We used SevenNet with SevenNet-l3i5 to calculate the volume per atom and density of 7 crystals that contain potassium. The table shows what came out. The mean atomic mass column is simply worked out from each formula.

| crystal | structure | volume per atom (Å³) | density (g/cm³) | mean atomic mass (u) |
|---|---|---|---|---|
| KScSiO4 | P6_3 | 17.52 | 2.39 | 25.2 |
| KNaFeF4 | I4mm | 15.68 | 2.93 | 27.7 |
| K3BrCl2 | Immm | 34.33 | 2.16 | 44.7 |
| KLaZr2O6 | Pmm2 | 14.77 | 5.13 | 45.6 |
| KMgAs | P4/nmm | 27.81 | 2.75 | 46.1 |
| KLiTa2O6 | Pmm2 | 12.97 | 6.45 | 50.4 |
| K2WBr2Cl4 | I4/mmm | 30.17 | 3.45 | 62.6 |

In general, the density goes down as the volume per atom goes up, although not in every case. One case that goes against this is K2WBr2Cl4 compared with KScSiO4. With a volume per atom of 30.17 Å³ against 17.52 Å³, K2WBr2Cl4 has the larger volume per atom, but its density of 3.45 g/cm³ is higher than the 2.39 g/cm³ of KScSiO4.

Even though K2WBr2Cl4 has the larger volume per atom, it is denser than KScSiO4. This is because its atoms are heavier on average, 62.6 u against 25.2 u, and density is mean atomic mass divided by volume per atom. KLiTa2O6 comes out with the highest density in the table, 6.45 g/cm³, while K3BrCl2 has the lowest, 2.16 g/cm³. The 3 crystals that contain oxygen have a mean density of 4.66 g/cm³, compared with 2.82 g/cm³ for the others.